The table below lists the maximum gap near the Fermi level, maximum atomic spin moment and outward shift of the neighbours of 9 point defects in crystals that contain potassium, all calculated with PBE in the unnamed code.

```
crystal   crystal structure                                           defect  max. gap near the Fermi level (eV)  max. spin moment of an atom (μB)  mean outward shift of neighbours (Å)
KNbO3                  P4mm        O vacancy (6-fold site), cell of 29 atoms                               1.742                              0.02                                  0.52
CsKPdBr4               Pmmm                     Br vacancy, cell of 27 atoms                               1.497                              0.55                                  0.21
KSn2Cl5              I4/mcm       Cl vacancy (1-fold site), cell of 31 atoms                               1.770                              0.13                                 -0.51
K2GeAs2                Ibam                     Ge vacancy, cell of 29 atoms                               0.489                              0.32                                  0.11
K4ZnAs2                R-3m        K vacancy (9-fold site), cell of 27 atoms                               0.727                              0.06                                 -0.07
K2MnPI                 Ima2               P-on-Mn antisite, cell of 30 atoms                               0.439                              3.97                                 -0.18
KCrP2S7                  C2  P-on-S antisite (site 3 of 4), cell of 33 atoms                               0.689                              2.60                                  0.01
K5Te3                  I4/m       K vacancy (15-fold site), cell of 31 atoms                               0.474                              0.11                                 -0.05
KNaH2S2                  Pm        H vacancy (site 2 of 2), cell of 35 atoms                               2.612                              0.60                                 -0.05
```

The largest outward shift of the neighbours in the table was found for the O vacancy in KNbO3, at 0.52 Å. The smallest outward shift of the neighbours was that of the Cl vacancy in KSn2Cl5, at -0.51 Å. The outward shift of the neighbours and the maximum atomic spin moment did not follow each other in any clear way here.